Calculations with PBEsol in FLEUR give the density of states near the Fermi level and degree of spin polarisation near the Fermi level for each of the 9 crystals of space group P4mm that contain palladium in the table. These calculations use structures that had already been relaxed with PBE.

| crystal | DOS within 0.2 eV of the Fermi level (states/eV per atom) | degree of spin polarisation (%) |
|---|---|---|
| Fe3CoNiPd | 1.1 | 73.10 |
| FeCo2Pd | 0.9 | 61.59 |
| FeNi4Pd2Pt | 1.2 | 59.79 |
| Ni2PdPt | 1.5 | 59.11 |
| MnFe4Ni3Pd2 | 0.8 | 52.43 |
| Co2Cu4PdPt | 0.8 | 50.58 |
| MnFeCoPd | 1.0 | 42.14 |
| TiCo2Pd | 1.1 | 24.43 |
| MnCoPdPt | 1.4 | 14.35 |

No clear connection between the degree of spin polarisation near the Fermi level and the density of states near the Fermi level can be read from this table. The degree of spin polarisation near the Fermi level ranges from 14.35 % for MnCoPdPt to 73.10 % for Fe3CoNiPd.